## The density of states near the Fermi level and work function of sheets that contain selenium from calculation

Listed in the table are the density of states near the Fermi level and work function of 6 sheets that contain selenium, computed with LDA using the VASP 6.6.1 code. The structures themselves come from an earlier relaxation with PBE+D3(BJ), not from the method used for the properties.

```
crystal,form,DOS within 0.2 eV of the Fermi level (states/eV per atom),work function (eV)
WSeC,2 layers,0.347,4.6
TiSe2,5 layers,0.334,5.6
TaSbSe4,3 layers,0.316,5.6
TaSe2,3 layers,0.789,5.7
NbWSe4,2 layers,0.554,5.7
NbSe2,4 layers,0.910,5.8
```

The work function ranges from 4.6 eV for WSeC up to 5.8 eV for NbSe2. As a rule, though not without exceptions, the crystals whose density of states near the Fermi level is higher also have a larger work function. Not every pair follows this pattern. Compare WSeC and TaSbSe4: WSeC has the higher density of states near the Fermi level, 0.347 states/eV per atom to 0.316 states/eV per atom, and still its work function, 4.6 eV, is smaller than the 5.6 eV of TaSbSe4.